Calculated density and volume per atom for crystals with the half-Heusler structure that contain tin

13 crystals with the half-Heusler structure that contain tin with their density and volume per atom, calculated with SevenNet-0 in SevenNet 0.13.0. The mean atomic mass is not calculated but taken from the formula.

| crystal | density (g/cm³) | volume per atom (Å³) | mean atomic mass (u) |
|---|---|---|---|
| TiNiSn | 7.11 | 17.531 | 75.09 |
| MnPtSn | 10.17 | 20.077 | 122.91 |
| ErCuSn | 8.67 | 22.314 | 116.51 |
| LiMgSn | 3.75 | 22.163 | 49.98 |
| LuHgSn | 10.23 | 26.733 | 164.76 |
| LuAuSn | 11.04 | 24.601 | 163.55 |
| HfPtSn | 11.69 | 23.311 | 164.09 |
| HfAgSn | 8.86 | 25.310 | 135.02 |
| HfPdSn | 9.48 | 23.573 | 134.54 |
| ErAgSn | 8.60 | 25.347 | 131.28 |
| ZrNiSn | 7.63 | 19.491 | 89.54 |
| LuCdSn | 8.35 | 26.912 | 135.36 |
| ErAuSn | 10.62 | 25.165 | 160.98 |

Volume per atom and mean atomic mass tend to rise together in this table. ErAgSn and HfPtSn go against this. ErAgSn has the larger volume per atom (25.347 Å³ against 23.311 Å³) but a lower mean atomic mass (131.28 u against 164.09 u).

3 crystals contain lutetium. Their mean volume per atom is 26.082 Å³, that of the others 22.428 Å³. Volume per atom is largest for LuCdSn (26.912 Å³) and smallest for TiNiSn (17.531 Å³). Volume per atom goes up and down along ErCuSn 22.314 Å³, ErAgSn 25.347 Å³, ErAuSn 25.165 Å³, where one element moves down its group.